# Values of net spin moment per atom and Fermi velocity for crystals of space group P4mm

Listed here are the net spin moment per atom and Fermi velocity of 8 crystals of space group P4mm. Each value was computed with PBEsol in FLEUR MaX-R8.1. The structures were relaxed with PBE before these calculations.

```
crystal	net moment per atom (μB)	mean Fermi velocity (×10⁵ m/s)
FeCoNiPt	1.4	2.63
MnFeCoPd	2.1	2.09
FeCo2Ni	1.6	3.29
MnCoPtRu	1.2	2.64
Fe2CoNi	1.8	2.65
TiTaCoRu	0.4	2.93
FeCo2Pd	1.6	3.35
CrFe2Ni	1.1	3.14
```

Sorting these crystals by net spin moment per atom gives no clear order in Fermi velocity.